## Minimum direct gaps of crystals of 5 elements

For 10 crystals of 5 elements, the table reports the minimum direct gaps. These are calculated values: GPAW was used with GLLB-SC throughout. The crystal structures had been relaxed with PBEsol before these calculations were made. Please keep in mind that the mean atomic mass follows from the formula alone and did not come out of the calculations.

```
crystal         structure  minimum direct gap (eV)  mean atomic mass (u)
BaSrHfSnO6          F-43m                      7.0                    62
BaZrHfPbO6           Pmmm                      6.1                    71
BaMgZrHfO6           Pmmm                      5.9                    53
YAl2Ga2InP6            Cm                      2.2                    49
Na6AsPSe4S4            P1                      2.2                    43
SnH5CBr3N2           Amm2                      1.7                    34
ScAlGa4In2Se12         P1                      1.5                    76
MgZnCd4Te4Se2        P3m1                      1.3                   101
Al2Ga4SbAs4P           C2                      1.2                    65
SnH5CI3N2            Amm2                      1.0                    45
```

There is no clear connection between the minimum direct gap and the mean atomic mass among these crystals. The largest minimum direct gap in the table belongs to BaSrHfSnO6, at 7.0 eV. The smallest belongs to SnH5CI3N2, at 1.0 eV.